Crystals of space group C2/c and their calculated band gap, electronic permittivity and static permittivity

The table below lists the band gap, electronic permittivity and static permittivity of 10 crystals of space group C2/c, all of which were calculated with PBEsol in Quantum ESPRESSO 7.5.

```
crystal,band gap (eV),electronic relative permittivity,static relative permittivity
Li2CO3,5.06,2.442,6
SrC2S2N2,3.67,3.578,7
Si2SnO6,3.23,3.120,7
Na3BS3,2.47,3.811,13
KSbS2,1.33,5.999,15
Mg3Al2N4,2.78,4.941,16
Cd2P3I,1.05,11.146,19
SbO2,2.22,5.546,22
BiSbO4,2.69,5.714,23
Li2ZrO3,3.89,4.200,29
```

Of all the entries, Cd2P3I shows the highest electronic permittivity, namely 11.146, and Li2CO3 the lowest, namely 2.442. There is a general tendency for the electronic permittivity to be lower where the band gap is larger, even if not every crystal follows it. Against this trend, Mg3Al2N4 combines a larger band gap than Na3BS3 (2.78 eV versus 2.47 eV) with an electronic permittivity that is higher (4.941 versus 3.811). Another pair that departs from the tendency is Li2ZrO3 and Si2SnO6. Although the band gap of Li2ZrO3 is larger, at 3.89 eV compared with 3.23 eV, its electronic permittivity is higher, with 4.200 against 3.120 for Si2SnO6.